We compute the volume per atom and density of 10 crystals of space group F-43m with PBE, using the unnamed plane-wave code, and collect the results in the table below. The mean atomic mass does not come from the calculations but follows directly from the formula.

```
crystal,volume per atom (Å³),mean atomic mass (u),density (g/cm³)
BeH8,4.88,1.9,0.65
Ca3C5,19.68,22.5,1.90
C5N,8.22,12.3,2.49
PbS5,37.37,61.2,2.72
KI2,52.05,97.6,3.12
AlO2,9.73,19.7,3.35
ZrH5,6.11,16.0,4.36
La4HfO,37.44,125.0,5.54
Pb2Se,33.82,164.5,8.07
Pt3Ir4,24.58,193.4,13.07
```

The largest volume per atom belongs to KI2 (52.05 Å³) and the smallest volume per atom to BeH8 (4.88 Å³). A higher mean atomic mass mostly goes with a larger volume per atom in this set. One exception is Pt3Ir4: its mean atomic mass is higher than that of KI2 (193.4 u against 97.6 u), yet its volume per atom is smaller (24.58 Å³ against 52.05 Å³).